The degree of spin polarisation near the Fermi level and density of states near the Fermi level of crystals that contain platinum

The table below lists the degree of spin polarisation near the Fermi level and density of states near the Fermi level of 8 crystals that contain platinum, calculated with WC in GPAW 26.7.0.

```
crystal      structure  degree of spin polarisation (%)  DOS within 0.2 eV of the Fermi level (states/eV per atom)
MnGaPt2        Heusler                               17                                                        0.5
FeNiPt2         P4/mmm                               28                                                        1.2
MnPtSn    half-Heusler                               19                                                        0.6
FePt         CsCl type                               80                                                        1.4
FeNiPdPt          Pmmm                               55                                                        0.9
VPt          CsCl type                               44                                                        1.8
NbCo2Pt         P4/mmm                               33                                                        0.5
CoPt         CsCl type                               82                                                        1.7
```

On the whole, the density of states near the Fermi level is higher where the degree of spin polarisation near the Fermi level is higher. The tendency does not hold for FePt and VPt. The degree of spin polarisation near the Fermi level is 80 % for FePt and 44 % for VPt, but the density of states near the Fermi level of FePt, 1.4 states/eV per atom, is lower than the 1.8 states/eV per atom of VPt. The highest degree of spin polarisation near the Fermi level in the table belongs to CoPt, at 82 %, while the lowest is that of MnGaPt2, at 17 %.